## Outward shift of the neighbours, defect formation energy and maximum shift of a host atom of point defects in crystals that contain aluminium

The calculations used PET-OMat-S in UPET 0.3.1 and cover 8 point defects in crystals that contain aluminium. For each, the table gives the outward shift of the neighbours, defect formation energy and maximum shift of a host atom.

| crystal | crystal structure | defect | mean outward shift of neighbours (Å) | defect formation energy (eV) | max. shift of a host atom (Å) |
|---|---|---|---|---|---|
| Sc3AlN4 | P2/m | N vacancy (site 5 of 6), cell of 31 atoms | 0.05 | 3.93 | 0.1 |
| AlIn2AsP2 | P3m1 | Al-on-As antisite, cell of 24 atoms | 0.03 | 1.93 | 0.1 |
| NbAlCo2 | P4/mmm | Al-on-Co antisite, cell of 32 atoms | 0.04 | 0.43 | 0.1 |
| Al3Ni4Sn | Im-3m | Al-on-Ni antisite, cell of 32 atoms | 0.11 | 1.91 | 0.1 |
| Al2In3As2P3 | R3m | Al-on-In antisite (site 1 of 3), cell of 30 atoms | -0.15 | -0.70 | 0.2 |
| Al5Co2Cu2Pt | P4mm | Al vacancy (site 1 of 5), cell of 39 atoms | -0.06 | 2.01 | 0.2 |
| Sc2AlInN4 | P3m1 | Al vacancy, cell of 31 atoms | 0.28 | 7.69 | 0.3 |
| InAlN2 | P3m1 | Al vacancy, cell of 35 atoms | 0.36 | 8.23 | 0.4 |

Of all crystals listed, the Al vacancy in InAlN2 has the largest outward shift of the neighbours (0.36 Å), while the Al-on-In antisite in Al2In3As2P3 has the smallest outward shift of the neighbours (-0.15 Å). In most cases, the crystals with the higher defect formation energy also have the larger outward shift of the neighbours. The Al vacancy in Al5Co2Cu2Pt and the Al-on-Co antisite in NbAlCo2 run against this tendency. The Al vacancy in Al5Co2Cu2Pt has the higher defect formation energy of the two (2.01 eV against 0.43 eV), yet its outward shift of the neighbours is smaller (-0.06 Å against 0.04 Å). Only neutral defects are treated. The energies assume that atoms are exchanged with the pure elements.